This table holds 9 crystals that contain bromine. For each one it gives the elastic constant C11, elastic constant C33 and minimum direct gap, as calculated with PBEsol in VASP.

| crystal | C11 (GPa) | C33 (GPa) | minimum direct gap (eV) |
|---|---|---|---|
| NaAgBrCl (R3m) | 48.7 | 42 | 2.20 |
| CuAgBrCl (P3m1) | 48.0 | 74 | 0.32 |
| KBrF4 (I4/mcm) | 27.9 | 37 | 3.25 |
| AgBr (wurtzite) | 42.8 | 43 | 0.91 |
| Ba2CuBrO2 (R-3m) | 71.8 | 67 | 2.23 |
| Mg4AsBr5 (P-62m) | 38.1 | 73 | 1.91 |
| CsZnBr3 (P6_3/mmc) | 27.4 | 44 | 3.24 |
| Cs3I2Br (P4/mmm) | 26.7 | 27 | 3.85 |
| Cs3RbIBrCl2 (P4/mmm) | 29.4 | 32 | 4.12 |

The minimum direct gap and the elastic constant C33 tend to move in opposite ways. A larger minimum direct gap usually comes with a lower elastic constant C33. Compare Ba2CuBrO2 and AgBr: minimum direct gap 2.23 eV and 0.91 eV, elastic constant C33 67 GPa and 43 GPa. Here the crystal with the larger minimum direct gap has the higher elastic constant C33, against the trend. Compare CsZnBr3 with NaAgBrCl as well. Their minimum direct gaps are 3.24 eV and 2.20 eV, so the minimum direct gap of CsZnBr3 is larger. Their elastic constants C33 are 44 GPa and 42 GPa. The elastic constant C33 of CsZnBr3 is thus higher, which again goes against the trend. The minimum direct gap ranges from 0.32 eV for CuAgBrCl to 4.12 eV for Cs3RbIBrCl2.